For 11 crystals that contain aluminium we collect here the net spin moment per atom, mean nearest-neighbour distance and density, obtained from calculations with PBEsol in the unnamed plane-wave code. The mean atomic mass is included for reference. It comes from the formula, not from the calculations.

```
crystal      structure  net moment per atom (μB)  mean nearest-neighbour distance (Å)  mean atomic mass (u)  density (g/cm³)
TiAl3O6             R3                     0.100                                 1.88                  22.5             4.12
TiAl5              R32                     0.049                                 2.75                  30.5             3.17
NdAl2BO6           R32                     0.300                                 1.70                  30.5             5.23
Al2Ni3          P4/mmm                     0.018                                 2.45                  46.0             6.68
AlNi3       Cu3Au type                     0.174                                 2.49                  50.8             7.74
Al2Co3Cu3         Fmmm                     0.279                                 2.49                  52.7             7.75
Al4CoAs4Se         R3m                     0.170                                 2.41                  54.6             4.15
TiNbAl2Co8         R3m                     0.467                                 2.43                  55.5             7.80
MnAlBi2O6           R3                     0.400                                 2.00                  59.6             8.55
NbAl2Co8W         P3m1                     0.230                                 2.41                  66.8             9.54
EuAlGa2Pt         Imm2                     1.367                                 2.61                 102.7             8.89
```

Of the crystals in the table, EuAlGa2Pt has the largest net spin moment per atom, at 1.367 μB, and Al2Ni3 the smallest, at 0.018 μB. Crystals with a larger net spin moment per atom mostly show a higher density too, even if a few do not follow this pattern. Compare TiNbAl2Co8 with NbAl2Co8W. Although TiNbAl2Co8 has the larger net spin moment per atom (0.467 μB versus 0.230 μB), its density of 7.80 g/cm³ is lower than that of NbAl2Co8W, which is 9.54 g/cm³. Calculations of this kind do not tell us whether all of these crystals can be made, and some of them exist only on paper.